Point defects in crystals that contain silver: calculated density of states near the Fermi level and maximum atomic spin moment

Calculations with PBE in VASP 6.6.1 supply the density of states near the Fermi level and maximum atomic spin moment of the 11 point defects in crystals that contain silver gathered in the following table.

\begin{tabular}{lrrrr}
\hline
crystal & crystal structure & defect & DOS within 0.4 eV of the Fermi level (states/eV per atom) & max. spin moment of an atom (μB) \\
\hline
Al3CoAg2 & P3m1 & B-doped, cell of 24 atoms & 0.48 & 0.178 \\
InAg3O2 & R-3m & Ni-doped, cell of 24 atoms & 0.22 & 0.610 \\
AlCu2Ag & Cmmm & Co-doped, cell of 32 atoms & 0.34 & 0.768 \\
NiAgO2 & R-3m & O vacancy, cell of 27 atoms & 0.43 & 0.803 \\
Co2Ag & CdI2 type & 25\% Au & 0.97 & 1.817 \\
Mg2CuAgSb2 & R3m & Mn-doped, cell of 24 atoms & 0.24 & 3.057 \\
Ag & fcc & 3.7\% Fe & 0.41 & 3.068 \\
Ga4FeAgSe8 & C2 & Fe interstitial, cell of 29 atoms & 0.31 & 3.219 \\
AlAgRhRu & F-43m & Mn-doped, cell of 32 atoms & 1.00 & 3.756 \\
AgPt3 & Cu3Au type & Mn-doped, cell of 32 atoms & 0.90 & 3.771 \\
LiMg3Ag4 & Im-3m & Mn-doped, cell of 32 atoms & 0.36 & 4.003 \\
\hline
\end{tabular}

With 4.003 μB, Mn-doped LiMg3Ag4 has the largest maximum atomic spin moment in the table, and B-doped Al3CoAg2 has the smallest, at 0.178 μB. Here the maximum atomic spin moment and the density of states near the Fermi level appear to vary independently of each other.